Distance to the site's neighbours and substitution energy in a set of scandium-doped crystals

This table reports calculated distance to the site's neighbours and substitution energy for 12 scandium-doped crystals. The calculations were made with PET-OMat-S in UPET 0.3.1.

| crystal | crystal structure | defect | mean distance to neighbours (Å) | substitution energy (eV) |
|---|---|---|---|---|
| HfSiO4 | I4_1/amd | Sc-doped, cell of 36 atoms | 2.237 | 2.50 |
| CaClF | P6_3/mmc | Sc-doped, cell of 24 atoms | 2.113 | 1.84 |
| HfC | rock salt | Sc-doped, cell of 32 atoms | 2.345 | 1.18 |
| YTaO4 | C2/c | Sc-doped, cell of 24 atoms | 2.303 | 1.02 |
| ZrV2 | cubic Laves | Sc-doped, cell of 24 atoms | 3.092 | 0.67 |
| Ti | fcc | Sc-doped, cell of 27 atoms | 2.969 | 0.40 |
| Ti3CoCuRu | P4mm | Sc-doped, cell of 24 atoms | 2.853 | 0.20 |
| HfCu2P2 | P-3m1 | Sc-doped, cell of 30 atoms | 2.675 | -0.53 |
| ZrHfN2 | P-1 | Sc-doped, cell of 32 atoms | 2.274 | -0.64 |
| TaC | rock salt | Sc-doped, cell of 54 atoms | 2.275 | -1.03 |
| Ge3N4 | Fd-3m | Sc-doped, cell of 28 atoms | 2.141 | -1.58 |
| WTe2 | – | Sc-doped, sheet, cell of 36 atoms | 2.856 | -1.86 |

The substitution energy is highest for Sc-doped HfSiO4 and lowest for Sc-doped WTe2, with values of 2.50 eV and -1.86 eV. The distance to the site's neighbours does not follow the substitution energy in any evident way here. The defects are neutral, and their energies refer to atoms exchanged with the pure elements.